Using VASP with PBEsol, we computed the gap between filled and empty levels, change in volume per atom and distance to the site's neighbours of 18 point defects in crystals that contain titanium. The table gives the values.

\begin{tabular}{lrrrrr}
\hline
crystal & crystal structure & defect & gap between filled and empty levels (eV) & change in volume (\%) & mean distance to neighbours (Å) \\
\hline
Mg2TiGeO6 & R3 & In-doped, cell of 40 atoms & 0.0 & 1.80 & 2.1364 \\
ZrTi2Pb3O9 & Pm & Sb-doped, cell of 30 atoms & 0.0 & -0.12 & 2.1230 \\
TiSiC2 & P3m1 & 4.17\% N & 0.0 & -0.45 & 1.9554 \\
Ba2TiPbO6 & Fm-3m & Ni-doped, cell of 40 atoms & 0.9 & -1.95 & 1.9473 \\
MgTiB2O6 & R-3 & Bi-doped, cell of 40 atoms & 0.1 & 4.40 & 2.2132 \\
Zr2HfTiO8 & P-42m & V-doped, cell of 24 atoms & 0.4 & -1.97 & 2.1600 \\
BaTiO3 & Amm2 & La-doped, cell of 30 atoms & 0.0 & -2.61 & 2.7361 \\
Ti3PbO7 & P2\_1/m & Sn-doped, cell of 44 atoms & 1.4 & -0.38 & 2.3951 \\
MgTiO3 & R3c & Sb-doped, cell of 40 atoms & 0.0 & 1.76 & 2.0213 \\
HfTiO4 & Pmma & 25\% Pd & 1.1 & 0.57 & 1.9988 \\
TiVO3 & R3c & Mn-doped, cell of 40 atoms & 0.2 & 0.51 & 2.0852 \\
NaLaTi2O6 & I-42m & Ca-doped, cell of 40 atoms & 0.0 & 0.32 & 2.6851 \\
TiCoSb & half-Heusler & Pb-doped, cell of 24 atoms & 0.0 & 0.94 & 2.5830 \\
TiSi6C7 & R3m & 14.3\% B & 0.0 & 3.07 & 2.0696 \\
PbTiO3 & P4mm & Hf-doped, cell of 30 atoms & 1.8 & 1.45 & 2.0337 \\
La2Ti2SiO9 & C2/m & Y-doped, cell of 28 atoms & 2.7 & -2.21 & 2.4000 \\
MgHfTiO5 & C2/m & La-doped, cell of 48 atoms & 0.5 & 1.93 & 2.3460 \\
Mg2TiO4 & spinel & 3.12\% Cl & 0.7 & 2.12 & 2.3907 \\
\hline
\end{tabular}

The gap between filled and empty levels did not follow the change in volume per atom in any clear way here.